For this exercise I calculated the transverse speed of sound and shear modulus of 9 crystals of three elements with PBE, running VASP, and collected the results in the table below. I did not calculate the mean atomic mass. It comes directly from the chemical formula.

| crystal | structure | transverse speed of sound (km/s) | shear modulus (GPa) | mean atomic mass (u) |
|---|---|---|---|---|
| LuYN2 | P4/mmm | 3.9 | 131.8 | 73 |
| NaMgAs | P6_3/mmc | 2.4 | 17.3 | 41 |
| Sc3CdC | Pm-3m | 3.3 | 47.9 | 52 |
| GaIn2N3 | P-3m1 | 3.1 | 76.0 | 57 |
| Hf5SiN8 | F-43m | 3.3 | 107.0 | 74 |
| Si4Ge3C | P-43m | 4.1 | 65.3 | 43 |
| Al3BN4 | P-43m | 6.7 | 145.5 | 18 |
| Zr4CN3 | Pm-3m | 4.8 | 159.2 | 52 |
| Ba2SeS3 | P1 | 1.8 | 13.2 | 75 |

I see a tendency for shear modulus and transverse speed of sound to go up together, with some exceptions. Compare Hf5SiN8 with Si4Ge3C: with shear modulus values of 107.0 GPa and 65.3 GPa, the shear modulus of Hf5SiN8 is higher. Its transverse speed of sound, however, is lower, at 3.3 km/s against 4.1 km/s.

No crystal in the table has a shear modulus above that of Zr4CN3 (159.2 GPa) or below that of Ba2SeS3 (13.2 GPa). A mean shear modulus of 123.9 GPa holds for the 5 crystals that contain nitrogen, and one of 35.9 GPa for all others.